## Summary of density of states near the Fermi level and density in crystals of three elements

The table lists the density of states near the Fermi level and density of 15 crystals of three elements, calculated with RPBE in VASP.

```
crystal,structure,DOS within 0.2 eV of the Fermi level (states/eV per atom),density (g/cm³)
Zr6FeTe2,P-62m,0.85,7.308
TaVC2,P-6m2,0.49,10.317
LaFe2Si2,I4/mmm,0.72,6.119
HfNbN2,P-6m2,0.36,10.836
SrNi2As2,I4/mmm,0.67,6.171
Y2CN,R-3m,0.70,5.308
Sc2CN,R-3m,0.51,3.853
Fe2Co3Pt3,P-4m2,0.81,13.485
Sc3HfN4,Pm-3m,0.15,6.537
TiWSi4,F222,0.33,6.780
VWO4,Cmmm,0.40,7.437
Ta3VC2,P3m1,0.33,12.690
TaNbC2,P-6m2,0.40,10.875
FeNi2Rh,P3m1,1.46,9.152
NbMoN2,P-6m2,0.50,8.438
```

In this set, the density is highest for Fe2Co3Pt3 (13.485 g/cm³) and lowest for Sc2CN (3.853 g/cm³). Comparing density with density of states near the Fermi level across the table reveals no clear pattern.